**Calculated elastic constant C12, minimum direct gap and volume per atom of crystals that contain aluminium**

For 9 crystals that contain aluminium, the elastic constant C12, minimum direct gap and volume per atom listed here come from calculations with vdW-DF-C09, carried out in SIESTA 5.4.2.

```
crystal	structure	C12 (GPa)	minimum direct gap (eV)	volume per atom (Å³)
AlN	P-6m2	319.3	1.4	11.3
AlP	wurtzite	58.1	2.4	20.9
GaAlSb2	R3m	33.2	0.3	29.5
AlPSe4	I-4	10.0	1.5	25.4
AlGaSe5	I-4	1.9	1.7	24.2
ScAlBi2O6	R3	145.5	1.7	13.2
Al2TeSe	R3m	23.1	1.3	28.0
GaAlAs2	R3m	42.6	0.8	23.3
ScAlIn2O6	R3	161.0	2.8	11.5
```

As a rule, crystals with a larger volume per atom here have a lower elastic constant C12, though the pattern is not without exceptions. GaAlSb2 and AlGaSe5 go against the tendency: GaAlSb2 has the larger volume per atom of the two (29.5 Å³ against 24.2 Å³), while its elastic constant C12 is higher (33.2 GPa against 1.9 GPa). Averaged over the 3 crystals that contain selenium, the elastic constant C12 comes to 11.7 GPa. The remaining crystals average 126.6 GPa.